## Density of states near the Fermi level, band gap and volume per atom of crystals that contain calcium

The table below lists the density of states near the Fermi level, band gap and volume per atom of 8 crystals that contain calcium, as calculated with r2SCAN in GPAW.

| crystal | structure | DOS within 0.2 eV of the Fermi level (states/eV per atom) | band gap (eV) | volume per atom (Å³) |
|---|---|---|---|---|
| CaWO3 | cubic perovskite | 0.318 | 0.00 | 12.205 |
| CaCu4As2 | R-3m | 0.184 | 0.00 | 15.993 |
| CaCuP | P6_3/mmc | 0.103 | 0.00 | 18.457 |
| CaLi2ZrAs4 | P4mm | 0.316 | 0.00 | 19.163 |
| CaAu5 | F-43m | 0.316 | 0.00 | 20.059 |
| Ca3Hf3Sn2C2 | P-4m2 | 0.507 | 0.00 | 20.750 |
| CaSn | Cmcm | 0.415 | 0.00 | 30.340 |
| Ca4AlBi | P4mm | 0.666 | 0.00 | 33.175 |

As a rule, those crystals whose volume per atom is larger also have a density of states near the Fermi level that is higher. Not every pair follows the trend. CaCuP, whose volume per atom is larger than that of CaWO3 (18.457 Å³ versus 12.205 Å³), has a density of states near the Fermi level of 0.103 states/eV per atom, which is lower than the 0.318 states/eV per atom found for CaWO3. The volume per atom is largest for Ca4AlBi, with 33.175 Å³, and smallest for CaWO3, with 12.205 Å³.